## Calculated surface energy and mean nearest-neighbour distance of films with (110) faces that contain nitrogen

Below are the surface energy and mean nearest-neighbour distance of 11 films with (110) faces that contain nitrogen. All values come from PET-OMAD-S calculations run in UPET.

```
crystal	crystal structure	film	surface energy (J/m²)	mean nearest-neighbour distance (Å)
Ta2CN(110)	Cmc2_1	12.4 Å	2.886	2.1524
Sc4AlN5(110)	I4/m	4.9 Å	2.194	2.0285
Y4HfN5(110)	I4/m	21.3 Å	1.746	2.2882
Hf3TiCN3(110)	P4mm	9.0 Å	1.486	2.1424
HfTiN2(110)	P4/mmm	4.3 Å	1.369	2.0957
ZrTiN2(110)	P4/mmm	6.7 Å	1.305	2.1401
MgTaN2(110)	P4/mmm	8.7 Å	1.220	2.1121
Sc4InN5(110)	I4/mmm	6.8 Å	1.213	2.1926
YSc2N3(110)	I4/mmm	6.9 Å	1.141	2.2058
V2CN(110)	P4/mmm	6.2 Å	1.035	1.9824
YInN2(110)	P4/mmm	11.9 Å	0.941	2.3319
```

The surface energy and the mean nearest-neighbour distance show no clear relation in this table. At 2.3319 Å, the mean nearest-neighbour distance of YInN2(110) is the largest in the table. The smallest is that of V2CN(110), at 1.9824 Å.